# Films with (001) faces that contain platinum: surface energy and mean nearest-neighbour distance

The table below lists surface energy and mean nearest-neighbour distance for 13 films with (001) faces that contain platinum, all calculated with EAM in LAMMPS.

```
crystal        crystal structure    film  surface energy (J/m²)  mean nearest-neighbour distance (Å)
Au8Pt(001)                I4/mmm   8.1 Å                  1.101                                2.753
AuPt3(001)                  C2/c   6.9 Å                  1.069                                2.752
Pd2Pt(001)                I4/mmm  17.8 Å                  1.390                                2.733
Ag2Pt3(001)                 C2/m  13.5 Å                  1.482                                2.721
Pt(001)                      fcc   7.9 Å                  2.175                                2.715
Pd2Pt3(001)                 C2/m   8.7 Å                  2.033                                2.706
Pd3Pt2(001)                 Immm  13.9 Å                  1.759                                2.694
Al2Cu2Pt(001)               C2/m  17.8 Å                  1.697                                2.601
Pt2Mo(001)                  Immm   4.1 Å                  2.443                                2.601
Co3Ni2Pt(001)           I4_1/amd   5.3 Å                  2.045                                2.536
CoNiPt(001)                 P2/m  12.8 Å                  2.563                                2.512
Ni3CuPt2(001)               P2/m   6.2 Å                  2.559                                2.494
Fe2CoPt(001)                Cmcm   4.1 Å                  2.315                                2.470
```

Au8Pt(001) shows the largest mean nearest-neighbour distance in the table (2.753 Å), while Fe2CoPt(001) shows the smallest (2.470 Å). A larger mean nearest-neighbour distance goes, on the whole, with a lower surface energy. Against the trend, Pt(001) combines a larger mean nearest-neighbour distance than Al2Cu2Pt(001) (2.715 Å versus 2.601 Å) with a higher surface energy (2.175 J/m² versus 1.697 J/m²). Similar mean nearest-neighbour distance does not imply similar surface energy: Ag2Pt3(001) (2.721 Å, 1.482 J/m²) and Pt(001) (2.715 Å, 2.175 J/m²) show this.